## Calculated values of band gap and electron affinity: films with (110) faces

Listed here are 6 films with (110) faces together with their band gap and electron affinity, as calculated in GPAW 26.7.0 at the PBE+D3(BJ) level. All structures used here had previously been relaxed with PBE.

```
crystal       crystal structure                    film  band gap (eV)  electron affinity (eV)
SiGeO4(110)              C222_1                  10.2 Å          3.961                    4.36
LiCuH2(110)               I-42d                   6.0 Å          1.655                    2.60
InSb(110)           zinc blende                   4.7 Å          1.036                    3.77
In2SbAs(110)                  –  9 Å, As at the surface          0.651                    3.97
InCuSe2(110)              I-42d                   6.2 Å          0.888                    4.07
LiZnP(110)         half-Heusler                   6.1 Å          0.813                    3.47
```

In this table there is no clear relation between the electron affinity and the band gap.